# Results for mean nearest-neighbour distance and surface energy of films with (010) faces

Calculated values of the mean nearest-neighbour distance and surface energy are given below for 10 films with (010) faces. They were obtained with MACE-MPA-0+D3(BJ), using MACE 0.3.16.

```json
[
  {"crystal": "Al3As2P(010)", "crystal structure": "Imm2", "film": "6.0 Å", "mean nearest-neighbour distance (Å)": 2.38, "surface energy (J/m²)": 0.888},
  {"crystal": "ZrO2(010)", "crystal structure": "P2_1/c", "film": "10.4 Å", "mean nearest-neighbour distance (Å)": 2.06, "surface energy (J/m²)": 2.556},
  {"crystal": "NaSc2AgO4(010)", "crystal structure": "C2/m", "film": "4.8 Å", "mean nearest-neighbour distance (Å)": 2.09, "surface energy (J/m²)": 1.718},
  {"crystal": "Sc2TiSiO7(010)", "crystal structure": "Cm", "film": "4.3 Å", "mean nearest-neighbour distance (Å)": 1.78, "surface energy (J/m²)": 1.683},
  {"crystal": "ScAlCu2O4(010)", "crystal structure": "C2/m", "film": "4.5 Å", "mean nearest-neighbour distance (Å)": 1.85, "surface energy (J/m²)": 1.441},
  {"crystal": "BiSI(010)", "crystal structure": "Pnma", "film": "8.3 Å", "mean nearest-neighbour distance (Å)": 2.73, "surface energy (J/m²)": 0.446},
  {"crystal": "Al2InAsP2(010)", "crystal structure": "Imm2", "film": "12.0 Å", "mean nearest-neighbour distance (Å)": 2.39, "surface energy (J/m²)": 1.053},
  {"crystal": "SrCa3O4(010)", "crystal structure": "C2/m", "film": "6.9 Å", "mean nearest-neighbour distance (Å)": 2.26, "surface energy (J/m²)": 1.606},
  {"crystal": "Al2GaP3(010)", "crystal structure": "Imm2", "film": "17.4 Å", "mean nearest-neighbour distance (Å)": 2.34, "surface energy (J/m²)": 1.115},
  {"crystal": "In2O3(010)", "crystal structure": "Pbcn", "film": "11.2 Å", "mean nearest-neighbour distance (Å)": 2.13, "surface energy (J/m²)": 1.618}
]
```

A tendency is seen for the surface energy to decrease as the mean nearest-neighbour distance increases: crystals with a larger mean nearest-neighbour distance mostly show a lower surface energy. The tendency does not hold for ZrO2(010) and Sc2TiSiO7(010). Here ZrO2(010) has the larger mean nearest-neighbour distance (2.06 Å, against 1.78 Å for Sc2TiSiO7(010)), but its surface energy, 2.556 J/m², is higher than the 1.683 J/m² found for Sc2TiSiO7(010). At one end of the range lies ZrO2(010), with a surface energy of 2.556 J/m², and at the other end lies BiSI(010), with a surface energy of 0.446 J/m². The mean surface energy is 1.770 J/m² among the 6 crystals that contain oxygen and 0.875 J/m² among the remaining ones.